For 10 crystals that contain niobium, we calculated the densities with PBEsol+D3(BJ) in GPAW 26.7.0, and the results are collected below. No calculation is needed for the mean atomic mass, which is fixed by the chemical formula.

| crystal | structure | mean atomic mass (u) | density (g/cm³) |
|---|---|---|---|
| NbB2 | P6/mmm | 38 | 7.16 |
| Ti3Nb | Cu3Au type | 59 | 6.11 |
| NbCo2 | cubic Laves | 70 | 9.79 |
| TiNb | Cmmm | 70 | 7.25 |
| NbRu | P4/mmm | 97 | 10.75 |
| NbRu | CsCl type | 97 | 10.74 |
| NbRu | Cmmm | 97 | 10.83 |
| NbRh | P4/mmm | 98 | 10.93 |
| NbRu3 | Cu3Au type | 99 | 11.85 |
| NbW | Cmmm | 138 | 14.45 |

Of all the entries, NbW comes out with the highest density (14.45 g/cm³) and Ti3Nb with the lowest density (6.11 g/cm³). A higher density tends to go with a higher mean atomic mass, although not in every case. Comparing NbB2 and Ti3Nb shows an exception. The density is higher for NbB2 (7.16 g/cm³) than for Ti3Nb (6.11 g/cm³). The mean atomic mass, however, is lower for NbB2 (38 u) than for Ti3Nb (59 u). Although the atoms of Ti3Nb are heavier, it is the less dense of the two because they take up more room (16.1 Å³ per atom against 8.9 Å³ for NbB2).